### Results for crystals of space group Imm2: density and mean nearest-neighbour distance

Below are the density and mean nearest-neighbour distance of 19 crystals of space group Imm2. They were calculated with SevenNet, using SevenNet-0+D3(BJ). The mean atomic mass required no calculation. It was determined from the formula of each crystal.

```
crystal     density (g/cm³)  mean atomic mass (u)  mean nearest-neighbour distance (Å)
SnSiO4                 2.76                  35.1                                 1.70
LaSc3O6                4.91                  37.0                                 2.09
Ca6SiGeO2              3.04                  37.3                                 2.51
ZrHfSi2O8              6.10                  37.8                                 1.81
HfSi2SnO8              6.57                  40.1                                 1.81
SrCaZr2O6              4.92                  40.6                                 2.16
AlInCu2O4              5.78                  41.6                                 1.90
HfWSi2O8               7.47                  45.5                                 1.81
Zn5SeS4                4.41                  53.4                                 2.34
In2S3                  4.26                  65.2                                 2.44
Mo2TeS3                5.91                  69.3                                 2.45
CaHf2PbO6              8.69                  70.0                                 2.15
TaNbN2                11.61                  75.5                                 2.22
Cd5SeS4                4.93                  76.9                                 2.55
Ga2InAs3               5.38                  79.8                                 2.49
Al2GaSb3               4.65                  81.5                                 2.66
AlIn2SbAs2             5.13                  88.0                                 2.60
ZnCd2Te3               5.76                 112.2                                 2.70
Hg5SeS4                7.53                 121.0                                 2.57
```

At 2.70 Å, ZnCd2Te3 showed the largest mean nearest-neighbour distance of the table. SnSiO4 showed the smallest mean nearest-neighbour distance, at 1.70 Å. A larger mean nearest-neighbour distance generally went together with a higher mean atomic mass. Against this tendency, the mean atomic mass of Ca6SiGeO2 (37.3 u) was lower than that of CaHf2PbO6 (70.0 u), even though its mean nearest-neighbour distance was larger (2.51 Å against 2.15 Å). Although Ca6SiGeO2 and Ga2InAs3 were nearly matched in mean nearest-neighbour distance (2.51 Å against 2.49 Å), the mean atomic mass came out at 37.3 u for Ca6SiGeO2 and 79.8 u for Ga2InAs3.